# Layer spacing, density of states near the Fermi level and work function of sheets that contain sulfur

The table below lists the layer spacing, density of states near the Fermi level and work function of 9 sheets that contain sulfur. All values were calculated with rev-vdW-DF2 in CP2K 2026.2.

```
crystal	form	layer spacing (Å)	DOS within 0.2 eV of the Fermi level (states/eV per atom)	work function (eV)
Ta2PdS6	2 layers	5.8185	0.137	5.6
ZrSnSe2S2	2 layers	6.0801	0.194	6.3
TaWS4	3 layers	6.0344	0.392	5.9
SnTeS	4 layers	6.0398	0.407	5.0
NbWS4	2 layers	6.0398	0.466	6.1
ReMoS4	3 layers	6.1367	0.495	4.4
TaNbSe2S2	2 layers	6.2992	0.701	6.0
TaS2	turned 180°, S over Ta	6.1532	0.757	6.2
NbS2	4 layers	6.0647	0.864	6.3
```

The crystal with the largest layer spacing is TaNbSe2S2 (6.2992 Å), and the one with the smallest layer spacing is Ta2PdS6 (5.8185 Å). The layer spacing and the density of states near the Fermi level tend to go together here. In most cases, a crystal whose layer spacing is larger also has a density of states near the Fermi level that is higher, although there can be exceptions. We can see an exception when we compare ZrSnSe2S2 with NbWS4. ZrSnSe2S2 has the larger layer spacing (6.0801 Å against 6.0398 Å), and yet its density of states near the Fermi level of 0.194 states/eV per atom is lower than the 0.466 states/eV per atom of NbWS4. It is instructive to compare ZrSnSe2S2 with NbS2. Their layer spacing is almost the same (6.0801 Å and 6.0647 Å), yet the density of states near the Fermi level is 0.194 states/eV per atom for ZrSnSe2S2 and 0.864 states/eV per atom for NbS2.